**Minimum direct gaps of crystals of space group I-42m that contain sulfur**

For 9 crystals of space group I-42m that contain sulfur, minimum direct gaps were computed using HSE06 in VASP, and the results are collected below. Before these calculations, all structures had been relaxed using r2SCAN. Mean atomic mass follows from the chemical formula alone and is given for comparison.

| crystal | minimum direct gap (eV) | mean atomic mass (u) |
|---|---|---|
| Cu2HgSnS4 | 0.74 | 71.8 |
| Cu2HgGeS4 | 1.12 | 66.1 |
| GaInCu2S4 | 1.47 | 55.0 |
| BeAg2SnS4 | 1.49 | 59.0 |
| GaCu2BS4 | 1.89 | 42.0 |
| Zn2InCuS4 | 2.07 | 54.7 |
| Zn2GaCuS4 | 2.65 | 49.0 |
| Li2GaInS4 | 3.19 | 40.8 |
| K3AsS4 | 3.48 | 40.1 |

The mean atomic mass mostly runs against the minimum direct gap here, with some exceptions. Not every pair fits. BeAg2SnS4 has 1.49 eV for the minimum direct gap and GaInCu2S4 has 1.47 eV, but the mean atomic mass of BeAg2SnS4 (59.0 u) is higher than that of GaInCu2S4 (55.0 u). At 3.48 eV, the minimum direct gap of K3AsS4 is the largest in the set, while Cu2HgSnS4 sits at the bottom with 0.74 eV. The 6 crystals that contain copper have a mean minimum direct gap of 1.66 eV. The others average 2.72 eV.